The table lists 9 crystals that contain scandium. For each one it gives the elastic constant C44 and density. All values were calculated with PET-OMat-S in UPET 0.3.1.

\begin{tabular}{lrr}
\hline
crystal & C44 (GPa) & density (g/cm³) \\
\hline
Li6LaSc (R-3m) & 1.84 & 2.04 \\
ScTe (rock salt) & 9.43 & 5.59 \\
ScBBi2O6 (R3) & 18.55 & 6.55 \\
LiScTa (P6\_3/mmc) & 23.28 & 6.95 \\
ScAuSn (half-Heusler) & 53.12 & 8.68 \\
ScAl8Co4 (I4/mmm) & 60.58 & 4.56 \\
Sc2AlBiO6 (R3) & 66.55 & 5.73 \\
Y2Sc4GaN7 (R3m) & 86.92 & 5.12 \\
ScAlIn2N4 (R3m) & 95.81 & 6.45 \\
\hline
\end{tabular}

We find no clear link between density and elastic constant C44 in this data.